For 16 crystals that contain oxygen, the Poisson's ratio and volume per atom were calculated with SevenNet-0, using SevenNet. The values are given in the table below.

\begin{tabular}{lrrr}
\hline
crystal & structure & Poisson's ratio & volume per atom (Å³) \\
\hline
ZrSiO4 & F-43m & 0.4152 & 23.991 \\
Be4Te3O & P-43m & 0.3469 & 17.491 \\
TiTaNbO6 & C2/m & 0.3414 & 11.810 \\
Mg2V2O7 & C2/m & 0.3406 & 12.614 \\
Rb2Al2Bi2O7 & P-3m1 & 0.3356 & 19.686 \\
Mg3In2GeO8 & Cm & 0.3260 & 12.140 \\
MgGeSnO5 & Amm2 & 0.3148 & 12.323 \\
Hf3WO8 & P1 & 0.3129 & 11.693 \\
AlInO3 & Cc & 0.3067 & 15.504 \\
CsKZnS2O6 & R3m & 0.2928 & 16.024 \\
CsLaPb2O6 & P4/mmm & 0.2763 & 16.153 \\
Na4GeO3 & Cc & 0.2610 & 15.613 \\
BaSnO3 & cubic perovskite & 0.2490 & 14.685 \\
Sr2TiMnO6 & Fm-3m & 0.2412 & 11.806 \\
K2TiWO6 & P4/mmm & 0.2350 & 12.647 \\
WMoO6 & P2\_1 & 0.1565 & 14.460 \\
\hline
\end{tabular}

In this set, the Poisson's ratio is highest for ZrSiO4 and lowest for WMoO6, with values of 0.4152 and 0.1565. The values of the Poisson's ratio and of the volume per atom show no evident relation to each other in this table. Mg2V2O7 (Poisson's ratio 0.3406, volume per atom 12.614 Å³) and Rb2Al2Bi2O7 (Poisson's ratio 0.3356, volume per atom 19.686 Å³) agree closely in the first property but not in the second.